## Calculated shear modulus, density and longitudinal speed of sound for crystals that contain tellurium

This table lists shear modulus, density and longitudinal speed of sound for 12 crystals that contain tellurium, all calculated with MACE-MPA-0 in MACE.

```
crystal         structure  shear modulus (GPa)  density (g/cm³)  longitudinal speed of sound (km/s)
NaBiTe2              Fdd2                   12              5.9                                 2.4
Zn2Hg3Te5            Imm2                   16              6.7                                 3.0
CdCu2GeTe4             P1                   12              5.7                                 3.1
LiAgTe       half-Heusler                   13              5.5                                 3.1
Ni4CuAgTe8          F-43m                   16              7.1                                 3.4
PdPt3Te3Se5            R3                   28              9.3                                 3.5
LaTeO                Cmce                   22              6.7                                 3.7
MgTe          zinc blende                   12              3.7                                 3.7
Mg6Te5Se             P31m                   13              3.6                                 3.8
Ga2Cu2TeS3             C2                   26              4.8                                 4.5
ZnTeO4               P2/c                   52              6.1                                 5.5
W2MoTeO12              P1                   77              5.8                                 5.6
```

If you split off the 3 crystals that contain oxygen, their average shear modulus is 50 GPa, compared with 16 GPa for the others. In most cases, a crystal with a higher shear modulus also has a higher longitudinal speed of sound. One exception is Zn2Hg3Te5 against MgTe: Zn2Hg3Te5 has the higher shear modulus (16 GPa versus 12 GPa), but its longitudinal speed of sound is lower, 3.0 km/s versus 3.7 km/s. Likewise, for PdPt3Te3Se5 and Mg6Te5Se the shear modulus is higher for PdPt3Te3Se5 (28 GPa vs. 13 GPa), while the longitudinal speed of sound of PdPt3Te3Se5 is lower, 3.5 km/s against 3.8 km/s.